# Table of onset of strong absorption and extinction coefficient at 589 nm for crystals of three elements

The table lists onset of strong absorption and extinction coefficient at 589 nm for 7 crystals of three elements, calculated with r2SCAN (shifted to the PBE0 gap) in VASP. The mean atomic mass is not calculated but follows from the formula.

<table>
<tr><th>crystal</th><th>onset of absorption above 10 per μm (eV)</th><th>mean atomic mass (u)</th><th>extinction coefficient at 589 nm</th></tr>
<tr><td>Ca3SiO (Pm-3m)</td><td>1.233</td><td>33</td><td>1.037</td></tr>
<tr><td>AlCuS2 (R3m)</td><td>3.641</td><td>39</td><td>0.040</td></tr>
<tr><td>Al2AsN (Cm)</td><td>3.987</td><td>36</td><td>0.000</td></tr>
<tr><td>Al6AsN5 (P31m)</td><td>5.663</td><td>26</td><td>0.000</td></tr>
<tr><td>Ca3SnO (Pm-3m)</td><td>1.126</td><td>51</td><td>1.258</td></tr>
<tr><td>Al6As5N (P31m)</td><td>3.998</td><td>46</td><td>0.000</td></tr>
<tr><td>GaCuSe2 (I-42d)</td><td>3.057</td><td>73</td><td>0.106</td></tr>
</table>

In most cases a crystal with a higher onset of strong absorption has a lower extinction coefficient at 589 nm. The mean extinction coefficient at 589 nm is 0.010 among the 4 crystals that contain aluminium and 0.800 among the others.